### The net spin moments per atom of crystals that contain oxygen from calculation

Calculations with r2SCAN in VASP 6.6.1 gave the net spin moments per atom for 11 crystals that contain oxygen, which are tabulated below. The calculations were carried out on structures relaxed with PBEsol. The column for mean atomic mass followed from the composition alone and did not depend on the calculations.

| crystal | structure | mean atomic mass (u) | net moment per atom (μB) |
|---|---|---|---|
| AlFe2O4 | spinel | 29.0 | 1.29 |
| SrCaFe2O4 | P4/mmm | 37.9 | 0.87 |
| ZnNi4O5 | C2/m | 38.0 | 0.80 |
| Fe2Sb2O7 | C2/m | 42.5 | 0.75 |
| ScFeSb2O6 | R3m | 44.0 | 0.50 |
| TaVO4 | I-4m2 | 49.3 | 0.33 |
| TiTaO4 | P4/mmm | 48.8 | 0.17 |
| TaRuO4 | P2_1/c | 57.7 | 0.17 |
| CdCuSn2O6 | R3 | 50.9 | 0.10 |
| CrCd2O4 | I4/mmm | 48.7 | 0.00 |
| CrWO4 | P-42_1m | 50.0 | 0.00 |

The data showed a general tendency for the mean atomic mass to be lower where the net spin moment per atom was larger. One deviation concerned TaRuO4 and CrCd2O4. Although TaRuO4 had the larger net spin moment per atom, with 0.17 μB against 0.00 μB, its mean atomic mass (57.7 u) was higher than that of CrCd2O4 (48.7 u).